### Mean nearest-neighbour distance and density of crystals of four elements

For 8 crystals of four elements, the mean nearest-neighbour distance and density given here were calculated with PBE+SOC, using the unnamed code. The mean atomic mass in the table is not a result of the calculations but follows directly from the chemical formula.

```
crystal    structure  mean nearest-neighbour distance (Å)  density (g/cm³)  mean atomic mass (u)
RbSrIBr2      P4/mmm                               3.2896              3.3                  92.0
RbPbIBr2      P4/mmm                               3.2716              4.2                 115.9
RbSnIBr2      P4/mmm                               3.2129              3.8                  98.2
RbGeIBr2      P4/mmm                               3.0541              4.0                  89.0
CdHgTeSe        P3m1                               2.7362              6.5                 129.9
KTi2BiO6       Fm-3m                               2.1265              6.0                  44.0
ZrHf2TiO8       C222                               2.0206              6.3                  52.0
LuYAl2O6       I-42m                               1.9718              6.7                  41.4
```

Crystals with a higher density tend, on the whole, to have a smaller mean nearest-neighbour distance. One departure from this pattern concerns RbPbIBr2 and RbSnIBr2. The density of RbPbIBr2 is higher (4.2 g/cm³ against 3.8 g/cm³), while its mean nearest-neighbour distance is larger (3.2716 Å against 3.2129 Å).